**Calculated change in volume per atom and distance to the site's neighbours of point defects in crystals that contain tantalum**

The table lists the change in volume per atom and distance to the site's neighbours of 17 point defects in crystals that contain tantalum. All values were calculated with MACE-MPA-0 in MACE.

```
crystal      crystal structure                                                             defect  change in volume (%)  mean distance to neighbours (Å)
TiTaSi2C4                 P3m1                                          V-doped, cell of 32 atoms                 -1.04                           1.9283
K2TaNbO6                  Amm2                                          N-doped, cell of 30 atoms                  2.18                           2.0225
KLaTa2O6                 Fm-3m                                                            8.33% F                  2.57                           2.1677
TaFePb2O6                Fm-3m                                         Ca-doped, cell of 40 atoms                  3.01                           2.1688
TaMo3N4                   C2/m                                                            16.7% W                 -0.11                           2.1820
HfTaNbC3                  I4mm                                          W-doped, cell of 30 atoms                 -0.66                           2.2384
TaC                  rock salt                                         Zn-doped, cell of 54 atoms                 -0.08                           2.2559
TiTaO4                    Cmmm  Bi-doped, −1% biaxial strain in the (100) plane, cell of 24 atoms                  2.47                           2.2723
HfTaNb4N6                 Amm2                                          P-doped, cell of 24 atoms                  3.51                           2.3714
TiTa2NbCo8                P3m1                                                           4.17% Al                  0.56                           2.4050
Ta2Ni                   I4/mcm                                         Zn-doped, cell of 24 atoms                  0.88                           2.6438
TaAs2                     C2/m                                                           8.33% Ge                 -0.11                           2.6972
TiTaAl12Mo2             I4/mmm                                         Ga-doped, cell of 32 atoms                 -0.03                           2.7698
TaNb2Al12Mo               Pmmm                                                           4.17% Ge                 -0.10                           2.8078
TiTaW2                    Pmmm                                         Sc-doped, cell of 32 atoms                  0.38                           2.8161
TiTaNbN3                 P-6m2                                                             25% Bi                  7.98                           2.8206
TaSi2                   P6_222                                         Sb-doped, cell of 27 atoms                  2.24                           2.9182
```

The distance to the site's neighbours and the change in volume per atom show no clear relation in this table. A similar distance to the site's neighbours does not mean a similar change in volume per atom. Sc-doped TiTaW2 has 2.8161 Å and 0.38 %, while TiTaNbN3 with 25% Bi has 2.8206 Å and 7.98 %.

Of all entries, TiTaNbN3 with 25% Bi shows the largest change in volume per atom (7.98 %). The smallest change in volume per atom belongs to V-doped TiTaSi2C4 (-1.04 %). Split the table into the 3 crystals that contain nitrogen and the rest. The mean change in volume per atom is 3.79 % for the first group and 0.88 % for the second.